Computed minimum direct gaps of crystals that contain carbon

Calculations with VASP at the r2SCAN level supply the minimum direct gaps of the 8 crystals that contain carbon assembled in the table. Structural relaxation preceded the calculations and was performed with PBE. Only the mean atomic mass is independent of the calculations, being determined by the formula alone.

| crystal | mean atomic mass (u) | minimum direct gap (eV) |
|---|---|---|
| BaCd2SeC (P3m1) | 91 | 0.2 |
| Al2CO (Ima2) | 20 | 0.2 |
| TiSiC2 (Pm) | 25 | 1.5 |
| Li3SnC2 (Imm2) | 27 | 1.0 |
| SiCO4 (I-4) | 17 | 7.8 |
| SiGeC4N8 (P-43m) | 19 | 4.9 |
| SiC3 (R3m) | 16 | 3.4 |
| ZrSiC2 (P3m1) | 36 | 1.0 |

The 5 crystals that contain silicon have a mean minimum direct gap of 3.7 eV, compared with 0.5 eV for the remainder. The data suggest that the minimum direct gap is generally smaller in crystals whose mean atomic mass is higher. One pair that goes against it is Li3SnC2 and Al2CO. Although Li3SnC2 has the higher mean atomic mass, 27 u compared with 20 u, its minimum direct gap of 1.0 eV is larger than the 0.2 eV of Al2CO.